Volume per atom, Fermi velocity and maximum atomic spin moment of crystals of space group P-3m1

Below are calculated volume per atom, Fermi velocity and maximum atomic spin moment for 13 crystals of space group P-3m1. Method: PBEsol, program: VASP 6.6.1.

```
crystal	volume per atom (Å³)	mean Fermi velocity (×10⁵ m/s)	max. spin moment of an atom (μB)
Ni2Pt	12.28	2.861	0.737
NiPd	12.73	2.055	0.786
Co2Ru	11.49	3.292	1.337
MnMoP2	13.08	3.940	1.531
CoCu	10.87	4.476	1.586
Fe2N	9.21	2.523	1.653
Co2Pd	11.99	3.834	1.751
NaVS2	17.58	0.863	1.796
NbMnAs2	15.79	3.004	2.250
HfCrSb2	21.66	3.444	2.731
CrFeTe2	18.52	3.889	3.005
CrAgTe2	22.77	4.226	3.125
MnCoTe2	18.38	3.221	3.222
```

- Volume per atom and maximum atomic spin moment tend to move together here. The crystals with a larger volume per atom mostly show a larger maximum atomic spin moment.
- This does not hold for Ni2Pt and Fe2N, though: the volume per atom of Ni2Pt is larger (12.28 Å³ compared with 9.21 Å³), yet its maximum atomic spin moment is smaller than that of Fe2N (0.737 μB compared with 1.653 μB).
- NiPd and CoCu are another exception: NiPd has the larger volume per atom (12.73 Å³ against 10.87 Å³), yet its maximum atomic spin moment is smaller (0.786 μB against 1.586 μB).
- The largest maximum atomic spin moment belongs to MnCoTe2 (3.222 μB), the smallest to Ni2Pt (0.737 μB).